**Band gap, layer spacing and energy above the bulk of sheets that contain tin**

The band gap, layer spacing and energy above the bulk given here for 6 sheets that contain tin are calculated values, obtained with r2SCAN+rVV10 in the unnamed code.

```
crystal         form  band gap (eV)  layer spacing (Å)  energy above the bulk (J/m²)
TiSnS4      2 layers            0.3             5.8532                          0.30
Ge2SnSe3S3  3 layers            0.3             6.0903                          0.30
PtSn2Se3S3  2 layers            1.2             5.9409                          0.30
CuSn3O4     3 layers            0.0             4.7361                          0.45
SnS         2 layers            1.3             5.6062                          0.53
PbSnS2      2 layers            0.9             5.8486                          0.59
```

A general tendency is observed for the energy above the bulk to fall as the layer spacing rises. One departure is seen for PbSnS2, whose layer spacing of 5.8486 Å is larger than the 4.7361 Å of CuSn3O4, while its energy above the bulk of 0.59 J/m² is higher than the 0.45 J/m² of CuSn3O4. TiSnS4 and PbSnS2 are nearly alike in layer spacing (5.8532 Å and 5.8486 Å) yet differ clearly in energy above the bulk (0.30 J/m² and 0.59 J/m²).